## Table of calculated substitution energy and distance to the site's neighbours: bismuth-doped crystals

Listed below are 12 bismuth-doped crystals together with their substitution energy and distance to the site's neighbours. Each value comes from a calculation with PBEsol in VASP 6.6.1.

```
crystal      crystal structure                                                              defect  substitution energy (eV)  mean distance to neighbours (Å)
In2TeC                     R3m                                          Bi-doped, cell of 28 atoms                     1.139                            2.885
ZnCd5Se6                    R3                                          Bi-doped, cell of 24 atoms                     1.879                            2.901
Sc2TeSe2                     –                                   Bi-doped, sheet, cell of 35 atoms                     1.799                            3.025
Nb2CN                    P-3m1  Bi-doped, +2% biaxial strain in the (0001) plane, cell of 36 atoms                     6.378                            2.416
Si4SnC5                   P3m1                                          Bi-doped, cell of 40 atoms                     2.977                            2.214
Zn2TeSe                  P-4m2                                          Bi-doped, cell of 32 atoms                     2.064                            2.623
Nb4Co4Sn3Pb              P-43m                                          Bi-doped, cell of 24 atoms                     1.346                            2.577
Cu2ZnSnS4                I-42m                                          Bi-doped, cell of 32 atoms                     1.134                            2.624
V2Pb3O8                     C2                                          Bi-doped, cell of 26 atoms                     1.480                            2.553
ZnSnO3                     R-3                                          Bi-doped, cell of 40 atoms                     2.632                            2.236
Ba2TiSnO6                 P4mm                                          Bi-doped, cell of 40 atoms                     2.831                            2.178
SiGe3Sn2N8                  Pm                                          Bi-doped, cell of 28 atoms                     3.123                            2.158
```

At the upper end of the distance to the site's neighbours values is Bi-doped Sc2TeSe2, with 3.025 Å. At the lower end is Bi-doped SiGe3Sn2N8, with 2.158 Å. In most cases, a higher substitution energy goes together with a smaller distance to the site's neighbours. One exception: Bi-doped ZnCd5Se6 has a higher substitution energy than Bi-doped Nb4Co4Sn3Pb (1.879 eV against 1.346 eV), while the distance to the site's neighbours of Bi-doped ZnCd5Se6 is larger (2.901 Å against 2.577 Å). For these defects, which are neutral, the energies are based on exchanging atoms with the pure elements.